This table collects calculated density and density of states near the Fermi level for 6 crystals of space group P6/mmm that contain germanium, obtained with r2SCAN in the unnamed code. The column for mean atomic mass is derived from the formula alone.

```
crystal   density (g/cm³)  mean atomic mass (u)  DOS within 0.2 eV of the Fermi level (states/eV per atom)
LaIr3Ge2            13.46                   143                                                      0.305
LaPd2Ge3             8.31                    95                                                      0.381
NiGe                 7.84                    66                                                      0.610
Mn3Ge2Sn             7.34                    71                                                      0.415
Mn3CdGe2             6.70                    70                                                      0.422
SrGe2                5.03                    78                                                      0.424
```

In this table, the mean atomic mass tends to fall as the density of states near the Fermi level rises. The tendency does not hold for SrGe2 and Mn3Ge2Sn. With 0.424 states/eV per atom against 0.415 states/eV per atom, SrGe2 leads in density of states near the Fermi level, while its mean atomic mass of 78 u is higher than the 71 u of Mn3Ge2Sn. The highest density of states near the Fermi level in the table belongs to NiGe (0.610 states/eV per atom), the lowest to LaIr3Ge2 (0.305 states/eV per atom).